# A table of minimum direct gaps for crystals of space group Cm

For 12 crystals of space group Cm, the minimum direct gaps were calculated with PBEsol+D3. The calculations were done in GPAW. The table shows the results. The atomic positions and cells were relaxed with r2SCAN beforehand. The mean atomic mass is not a calculated result. It follows directly from the chemical formula.

```json
[
  {"crystal": "GaAlN2", "minimum direct gap (eV)": 2.977, "mean atomic mass (u)": 31.2},
  {"crystal": "AlGa2Sb3", "minimum direct gap (eV)": 0.218, "mean atomic mass (u)": 88.6},
  {"crystal": "Ga3AlN4", "minimum direct gap (eV)": 2.466, "mean atomic mass (u)": 36.5},
  {"crystal": "GaBAs2", "minimum direct gap (eV)": 0.365, "mean atomic mass (u)": 57.6},
  {"crystal": "AlGaIn4P6", "minimum direct gap (eV)": 0.917, "mean atomic mass (u)": 61.8},
  {"crystal": "AlGa2As3", "minimum direct gap (eV)": 0.774, "mean atomic mass (u)": 65.2},
  {"crystal": "Ga3AlAs4", "minimum direct gap (eV)": 0.645, "mean atomic mass (u)": 67.0},
  {"crystal": "In4AsP3", "minimum direct gap (eV)": 0.292, "mean atomic mass (u)": 78.4},
  {"crystal": "AlBAs2", "minimum direct gap (eV)": 0.558, "mean atomic mass (u)": 46.9},
  {"crystal": "BeCd4Te3Se2", "minimum direct gap (eV)": 0.545, "mean atomic mass (u)": 99.9},
  {"crystal": "AlGa3P4", "minimum direct gap (eV)": 1.426, "mean atomic mass (u)": 45.0},
  {"crystal": "AlGa2P3", "minimum direct gap (eV)": 1.680, "mean atomic mass (u)": 43.2}
]
```

The mean atomic mass and the minimum direct gap seem to move in opposite directions. There may be exceptions to this. One exception can be seen when Ga3AlAs4 is compared with GaBAs2. Ga3AlAs4 has the higher mean atomic mass, 67.0 u against 57.6 u. But its minimum direct gap is larger, 0.645 eV against 0.365 eV.